## Computed density of states near the Fermi level, density and volume per atom of selected crystals that contain iridium

This table gives density of states near the Fermi level, density and volume per atom for 14 crystals that contain iridium. None of these values are measured. They come from WC calculations carried out in Quantum ESPRESSO 7.5.

| crystal | structure | DOS within 0.2 eV of the Fermi level (states/eV per atom) | density (g/cm³) | volume per atom (Å³) |
|---|---|---|---|---|
| Pt3Ir | P4/mmm | 1.633 | 21.67 | 14.90 |
| TaIr3 | Cu3Au type | 0.372 | 21.33 | 14.74 |
| IrPb | NiAs type | 0.510 | 15.95 | 20.79 |
| NiIrRu2 | P3m1 | 1.001 | 14.47 | 12.99 |
| IrSi | CsCl type | 1.152 | 13.77 | 13.29 |
| PdIrGe | P4/nmm | 0.662 | 13.32 | 15.42 |
| IrO2 | rutile | 0.477 | 11.70 | 10.61 |
| AlCoAgIr | F-43m | 1.050 | 11.63 | 13.77 |
| AlCoCuIr | F-43m | 1.011 | 11.55 | 12.28 |
| AlCoNiIr | F-43m | 0.774 | 11.53 | 12.13 |
| IrTe2 | CdI2 type | 0.596 | 10.27 | 24.11 |
| Ti3Ir | Pm-3n | 1.363 | 9.12 | 15.28 |
| IrSi2 | fluorite | 0.326 | 8.96 | 15.35 |
| Sc2ZnIr | Heusler | 0.546 | 8.50 | 16.98 |

We see no clear trend connecting the volume per atom to the density of states near the Fermi level here. The density of states near the Fermi level is highest for Pt3Ir (1.633 states/eV per atom) and lowest for IrSi2 (0.326 states/eV per atom).